## Calculated longitudinal speed of sound, formation energy and Poisson's ratio for crystals that contain tin

Each row of the table is one of 11 crystals that contain tin, and the columns give the longitudinal speed of sound, formation energy and Poisson's ratio. These numbers were not measured but calculated, with PET-OMat-S in UPET 0.3.1.

```
crystal             longitudinal speed of sound (km/s)  formation energy (eV/atom)  Poisson's ratio
Cs4Sn3PbI12 (Pm)                                  1.85                     -1.1137           0.2925
Ge2Sn2Te3Se (Cm)                                  2.94                     -0.2239           0.2576
Ni3Sn2Sb2 (Cm)                                    4.26                     -0.2105           0.3158
CuAuSn2 (P3m1)                                    3.29                     -0.1272           0.3513
CoNiSn8 (C222)                                    3.46                     -0.0845           0.2687
GaCuAg5Sn (Amm2)                                  3.20                      0.0228           0.4123
NiCu2Ag3Sn2 (Amm2)                                3.62                      0.0486           0.3766
Cu2SnBi (P-6m2)                                   3.46                      0.0631           0.3313
Co3Cu3Sn2 (Amm2)                                  4.67                      0.0773           0.3219
Si9GeSn2 (Cm)                                     6.27                      0.1003           0.2344
Si3Sn2C (P3m1)                                    5.43                      0.3627           0.2668
```

There is a tendency in the table: where the formation energy is higher, the longitudinal speed of sound is usually higher as well. It is a tendency, not a strict law, so some crystals may not follow it. One exception is given by GaCuAg5Sn and Ni3Sn2Sb2, with values of formation energy of 0.0228 eV/atom and -0.2105 eV/atom and values of longitudinal speed of sound of 3.20 km/s and 4.26 km/s. Here the crystal with the higher formation energy, GaCuAg5Sn, has the lower longitudinal speed of sound. Of all the crystals in the table, Si3Sn2C has the highest formation energy, at 0.3627 eV/atom, and Cs4Sn3PbI12 has the lowest formation energy, at -1.1137 eV/atom.